## Electron affinity, band gap and ionisation energy calculated for films that contain selenium

Using VASP, the electron affinity, band gap and ionisation energy were calculated at the HSE06+D3(BJ) level for 7 films that contain selenium, and the values are summarised in the following table. Structural relaxation had been performed separately, using PBE, before the properties were calculated.

<table>
<tr><th>crystal</th><th>crystal structure</th><th>film</th><th>electron affinity (eV)</th><th>band gap (eV)</th><th>ionisation energy (eV)</th></tr>
<tr><td>HgSe(110)</td><td>zinc blende</td><td>19.9 Å</td><td>5.281</td><td>0.52</td><td>5.796</td></tr>
<tr><td>CdHgSeS(11-20)</td><td>P3m1</td><td>8.6 Å</td><td>4.393</td><td>2.01</td><td>6.401</td></tr>
<tr><td>CdSe(10-10)</td><td>wurtzite</td><td>7.6 Å</td><td>4.083</td><td>2.19</td><td>6.275</td></tr>
<tr><td>Bi3SbTe5Se(010)</td><td>Cm</td><td>8.6 Å</td><td>4.008</td><td>1.46</td><td>5.471</td></tr>
<tr><td>Cd2SeS(11-20)</td><td>P3m1</td><td>8.6 Å</td><td>3.971</td><td>2.62</td><td>6.586</td></tr>
<tr><td>ZnSe(10-10)</td><td>wurtzite</td><td>14.0 Å</td><td>3.703</td><td>2.61</td><td>6.311</td></tr>
<tr><td>Zn2CdSe2S(010)</td><td>Cm</td><td>8.1 Å</td><td>3.662</td><td>2.79</td><td>6.451</td></tr>
</table>

Crystals with a higher ionisation energy generally have a larger band gap as well. The comparison of HgSe(110) with Bi3SbTe5Se(010) runs counter to this trend. Although HgSe(110) has the higher ionisation energy of the two (5.796 eV against 5.471 eV), its band gap is smaller (0.52 eV against 1.46 eV). The highest ionisation energy in the table is that of Cd2SeS(11-20) (6.586 eV), and the lowest is that of Bi3SbTe5Se(010) (5.471 eV).